The table lists the change in volume per atom, distance to the site's neighbours and maximum gap near the Fermi level of 13 niobium-doped crystals, calculated with HSE06 in the unnamed plane-wave code.

| crystal | crystal structure | defect | change in volume (%) | mean distance to neighbours (Å) | max. gap near the Fermi level (eV) |
|---|---|---|---|---|---|
| YTaO4 | C2/c | Nb-doped, cell of 24 atoms | 0.00 | 1.8854 | 5.439 |
| CaTa4O11 | P6_322 | Nb-doped, cell of 32 atoms | −0.03 | 1.9823 | 4.933 |
| LaTaO4 | Cmc2_1 | Nb-doped, cell of 24 atoms | −0.15 | 1.9832 | 4.812 |
| LaVO4 | I4_1/amd | Nb-doped, cell of 36 atoms | 1.50 | 1.8306 | 4.790 |
| Al2O3 | R-3c | Nb-doped, cell of 70 atoms | 2.03 | 2.0904 | 4.261 |
| SiO2 | P3_221 | Nb-doped, cell of 27 atoms | 7.57 | 1.9041 | 3.797 |
| ScV2AgO7 | C2 | Nb-doped, cell of 33 atoms | 1.62 | 1.8391 | 3.602 |
| Ba2SnO4 | I4/mmm | Nb-doped, cell of 35 atoms | 0.07 | 2.0608 | 3.378 |
| SiC | P6_3mc | Nb-doped, cell of 32 atoms | 2.68 | 2.0415 | 2.368 |
| InP | wurtzite | Nb-doped, cell of 36 atoms | −0.29 | 2.4870 | 0.982 |
| CdGeP2 | I-42d | Nb-doped, cell of 32 atoms | 1.00 | 2.4077 | 0.838 |
| Cu2ZnSnS4 | I-42m | Nb-doped, cell of 32 atoms | −0.63 | 2.3560 | 0.834 |
| Cu2ZnSnSe4 | I-42m | Nb-doped, cell of 40 atoms | −0.34 | 2.4808 | 0.757 |

Of the crystals listed, Nb-doped InP has the largest distance to the site's neighbours, 2.4870 Å, and Nb-doped LaVO4 has the smallest, 1.8306 Å. Sorted by maximum gap near the Fermi level, the crystals fall roughly into the reverse order by distance to the site's neighbours. A larger maximum gap near the Fermi level usually comes with a smaller distance to the site's neighbours. Compare Nb-doped LaTaO4 (maximum gap near the Fermi level 4.812 eV, distance to the site's neighbours 1.9832 Å) with Nb-doped ScV2AgO7 (maximum gap near the Fermi level 3.602 eV, distance to the site's neighbours 1.8391 Å). The maximum gap near the Fermi level is larger for Nb-doped LaTaO4, but the distance to the site's neighbours is larger, contrary to the tendency. Among the 8 crystals that contain oxygen, the distance to the site's neighbours averages 1.9470 Å, and among the others it averages 2.3546 Å.